The table below lists the effective electron mass and density of 9 crystals of space group P3m1, calculated with r2SCAN+rVV10 in the unnamed code.

```
crystal     electron mass (mₑ)  density (g/cm³)
W2MoO6                   0.628             9.18
GeBi3SbTe7               0.157             7.19
GeBi3SbSe7               0.171             6.93
HgPbTe2                  0.287             6.86
GeBi3SbS7                0.252             5.86
MgHfGe2O5                0.671             5.26
HfSi5C6                  1.047             4.85
Zn2Cd2SeS3               0.158             4.82
MgZn2Ge3O6               0.411             4.43
```

The upper end of the effective electron mass range was 1.047 mₑ, for HfSi5C6. The lower end was 0.157 mₑ, for GeBi3SbTe7. No clear relation between the density and the effective electron mass was found in this table. The 3 crystals that contain antimony had a mean effective electron mass of 0.193 mₑ, the others one of 0.534 mₑ. Down the series GeBi3SbS7 0.252 mₑ, GeBi3SbSe7 0.171 mₑ, GeBi3SbTe7 0.157 mₑ, only one element changed, and the effective electron mass went down with each step.